### Density, formation energy and mean nearest-neighbour distance of crystals that contain tantalum

For 10 crystals that contain tantalum we calculated the density, formation energy and mean nearest-neighbour distance with PBEsol, using GPAW 26.7.0. The results are collected in the table below. The column for mean atomic mass requires no calculation, since it is fixed by the formula of each crystal.

```
crystal     structure  density (g/cm³)  mean atomic mass (u)  formation energy (eV/atom)  mean nearest-neighbour distance (Å)
ScTaAl2As2       F222             7.13                    72                     -0.4583                               2.6822
TaGa3          I4/mmm            10.41                    98                     -0.2331                               2.6813
TaNb3As4P4         Cm             7.34                    74                     -0.6746                               2.5139
Ta2Se5           C2/m             5.38                   108                     -0.3448                               2.4137
Ta2GaC       P6_3/mmc            13.12                   111                     -0.5827                               2.3259
TaNbCS           Imm2            10.02                    79                     -0.7543                               2.3191
HfTaNbC3         Imm2            11.90                    81                     -0.7909                               2.2347
HfTa2N3         P-3m1            14.95                    97                     -1.3368                               2.2018
HfTa2Mo3C6         Pm            11.59                    75                     -0.3650                               2.1669
Ta4Nb2CN2          P1            13.21                   106                     -0.9431                               2.1506
```

Of the crystals considered, HfTa2N3 has the highest density, at 14.95 g/cm³, whereas Ta2Se5, at 5.38 g/cm³, has the lowest. The density broadly decreases as the mean nearest-neighbour distance increases across the table. This tendency is not without exceptions. TaGa3 has a larger mean nearest-neighbour distance than Ta2Se5 (2.6813 Å against 2.4137 Å), yet its density is higher (10.41 g/cm³ against 5.38 g/cm³). A further exception is Ta2GaC: its mean nearest-neighbour distance of 2.3259 Å is larger than that of HfTa2Mo3C6 (2.1669 Å), yet its density, 13.12 g/cm³, is higher than the 11.59 g/cm³ found for HfTa2Mo3C6. The 3 crystals that contain hafnium have a mean density of 12.81 g/cm³, compared with 9.52 g/cm³ for the remainder.